**Calculated band gap and effective hole mass of crystals that contain iodine**

Listed here are 6 crystals that contain iodine with their band gap and effective hole mass, calculated with WC in GPAW 26.7.0. The crystal structures had been relaxed beforehand with r2SCAN. Calculated with WC, band gaps are usually smaller than in measurements.

| crystal | structure | band gap (eV) | hole mass (mₑ) |
|---|---|---|---|
| Cs2TiI3Br3 | R3m | 0.910 | 0.75 |
| Bi4Se4ICl3 | Pm | 1.381 | 1.74 |
| Bi2Se2ICl | Pmn2_1 | 1.391 | 1.56 |
| Bi4Se4I3Cl | Pm | 1.407 | 1.05 |
| BiSeI | Pnma | 1.438 | 1.09 |
| Cs2HfI3Br3 | R3m | 2.363 | 0.78 |

We find no clear link between the effective hole mass and the band gap here.